Sheets that contain tungsten: ionisation energy and mean nearest-neighbour distance

For 11 sheets that contain tungsten, the ionisation energy and mean nearest-neighbour distance were calculated in Quantum ESPRESSO at the PBEsol level and are listed in the table.

```
crystal	ionisation energy (eV)	mean nearest-neighbour distance (Å)
WMoTe4	4.80	2.71
WTeSe	4.82	2.60
W2MoTe6	4.83	2.71
W2MoSe6	5.23	2.52
WMo3Se8	5.30	2.52
WSeS	5.38	2.44
WMoSe2S2	5.49	2.43
W2MoS6	5.81	2.39
WMo2S6	5.89	2.39
W2MoO6	6.44	2.02
ZnWO4	7.65	1.85
```

Crystals with a larger mean nearest-neighbour distance mostly have a lower ionisation energy. An exception appears with W2MoTe6, whose mean nearest-neighbour distance of 2.71 Å exceeds that of WTeSe (2.60 Å). Its ionisation energy, 4.83 eV, is nevertheless higher than that of WTeSe, 4.82 eV. The 3 crystals that contain tellurium have a mean ionisation energy of 4.82 eV, the others one of 5.90 eV.